# The density, effective electron mass, effective hole mass and band gap of crystals that contain oxygen

The entries of the following table give the density, effective electron mass, effective hole mass and band gap of 9 crystals that contain oxygen, as computed with PBEsol in VASP.

| crystal | density (g/cm³) | electron mass (mₑ) | hole mass (mₑ) | band gap (eV) |
|---|---|---|---|---|
| Zr2HfO6 (P-3m1) | 7.848 | 0.83 | 0.70 | 3.4 |
| SrCaHf2O6 (I-42m) | 7.386 | 0.83 | 0.93 | 4.2 |
| Zr3SnO4F6 (Fm-3m) | 5.897 | 0.96 | 0.82 | 2.1 |
| Sr3Ti2SnO9 (P4/mmm) | 5.560 | 0.60 | 1.12 | 1.8 |
| Zr3SiO8 (Immm) | 5.198 | 1.14 | 1.71 | 2.5 |
| Mg2Zn3CdO6 (P31m) | 5.022 | 0.20 | 0.63 | 1.2 |
| SrTiAl2O6 (I-42m) | 4.810 | 1.32 | 1.00 | 1.4 |
| K2Ag2SiGeO6 (C2) | 4.633 | 0.39 | 1.11 | 1.2 |
| ZrTi3SO7 (Cm) | 4.032 | 1.65 | 2.27 | 1.8 |

Of the crystals listed, Zr2HfO6 has the highest density (7.848 g/cm³), while the lowest density belongs to ZrTi3SO7 (4.032 g/cm³). Sorting the crystals by band gap reveals a general tendency for the density to be higher where the band gap is larger. A counterexample is provided by ZrTi3SO7, whose band gap of 1.8 eV is larger than the 1.2 eV of Mg2Zn3CdO6, while its density of 4.032 g/cm³ is lower than that of Mg2Zn3CdO6, which is 5.022 g/cm³. Taking the 3 crystals that contain titanium as one group, their mean density comes to 4.801 g/cm³, against 5.997 g/cm³ for all other crystals in the table.

Whether all of these crystals can be made is not something calculations of this kind can show, and some exist only on paper.